Overview of the calculated degree of spin polarisation near the Fermi level and volume per atom of crystals that contain cobalt

The degree of spin polarisation near the Fermi level and volume per atom reported here for 9 crystals that contain cobalt are calculated values. They were obtained with Quantum ESPRESSO, using PBEsol.

```
crystal            degree of spin polarisation (%)  volume per atom (Å³)
CoHgSeO (P3m1)                                   4                  17.1
Co2PtIr (I-4m2)                                  7                  12.6
Co3Ir (P-6m2)                                   13                  11.6
Fe2CoPt5 (P4/mmm)                               23                  13.8
MnFe2CoNi4 (Pmmm)                               44                  10.9
Co2NiCu (P3m1)                                  57                  10.6
FeCoNi (Pmm2)                                   59                  10.7
FeCo (Pmm2)                                     64                  10.9
Fe3Co2Ni (P4/mmm)                               72                  11.0
```

Of the crystals listed, Fe3Co2Ni has the highest degree of spin polarisation near the Fermi level (72 %) and CoHgSeO the lowest degree of spin polarisation near the Fermi level (4 %). The degrees of spin polarisation near the Fermi level and volumes per atom in the table are broadly anticorrelated: crystals with a higher degree of spin polarisation near the Fermi level mostly show a smaller volume per atom. One deviation from the trend is found when Fe3Co2Ni is compared with Co2NiCu: with a higher degree of spin polarisation near the Fermi level (72 % against 57 %), Fe3Co2Ni nevertheless has a volume per atom that is larger (11.0 Å³ against 10.6 Å³). The mean degree of spin polarisation near the Fermi level amounts to 58 % for the 4 crystals that contain nickel and to 22 % for all other crystals in the table.